We calculated the mean nearest-neighbour distance and formation energy of 9 crystals that contain niobium with PET-MAD-S 1.6, using UPET, and collected the results in the table below.

```
crystal           mean nearest-neighbour distance (Å)  formation energy (eV/atom)
HfNb (Cm)                                       2.858                      0.0710
NbMo4 (Fmmm)                                    2.719                     -0.0261
TaNbW2 (C2/m)                                   2.777                     -0.0505
Nb8Au (I4/mmm)                                  2.853                     -0.0644
ScNbH2 (Pmmm)                                   1.947                     -0.3560
NbSe2F (Amm2)                                   2.227                     -1.2507
TaNb4N5 (Cm)                                    2.223                     -1.3687
Ti4NbC2N3 (R3m)                                 2.140                     -1.5100
ZrHf2NbN4 (Cmmm)                                2.259                     -1.7419
```

- The mean nearest-neighbour distance ranged from 1.947 Å for ScNbH2 to 2.858 Å for HfNb.
- The data showed a general tendency for the mean nearest-neighbour distance to be larger where the formation energy was higher.
- The tendency did not hold for ScNbH2 compared with ZrHf2NbN4: with a higher formation energy (-0.3560 eV/atom against -1.7419 eV/atom), ScNbH2 had a smaller mean nearest-neighbour distance, 1.947 Å against 2.259 Å.